### Crystals that contain boron compared by maximum atomic spin moments

Using the unnamed code and r2SCAN, I worked out the maximum atomic spin moments of 13 crystals that contain boron. The results are gathered in the table. The structures themselves come from an earlier relaxation with PBE. The mean atomic mass is not a result of the calculations. I read it off the formula.

\begin{tabular}{lrr}
\hline
crystal & mean atomic mass (u) & max. spin moment of an atom (μB) \\
\hline
Fe3Ni5B4 (Pm) & 42.02 & 2.556 \\
FeCoB2 (Cc) & 34.10 & 1.684 \\
FeCoNi4B6 (Cm) & 34.53 & 1.465 \\
FeNi2B3 (C2/m) & 34.28 & 1.464 \\
FeCoB2 (Pmn2\_1) & 34.10 & 1.808 \\
Zn2Co6BN (P4/mmm) & 50.92 & 1.479 \\
TiFeB2 (Pmn2\_1) & 31.33 & 2.093 \\
Fe2PtB3 (Cmcm) & 56.53 & 1.651 \\
Mn6Zn2BN (P4/mmm) & 48.52 & 3.002 \\
Fe5Ni3B4 (Pm) & 41.55 & 2.503 \\
Fe4NiPtB6 (Amm2) & 45.17 & 1.593 \\
Fe2NiB3 (Cmcm) & 33.80 & 1.401 \\
Mn2WB4 (Immm) & 48.14 & 2.108 \\
\hline
\end{tabular}

Mn6Zn2BN has the largest maximum atomic spin moment here (3.002 μB), while Fe2NiB3 sits at the other end with 1.401 μB. Here the maximum atomic spin moment and the mean atomic mass appear to go their own ways. I find FeNi2B3 and Zn2Co6BN close in maximum atomic spin moment (1.464 μB and 1.479 μB) but well apart in mean atomic mass (34.28 u and 50.92 u).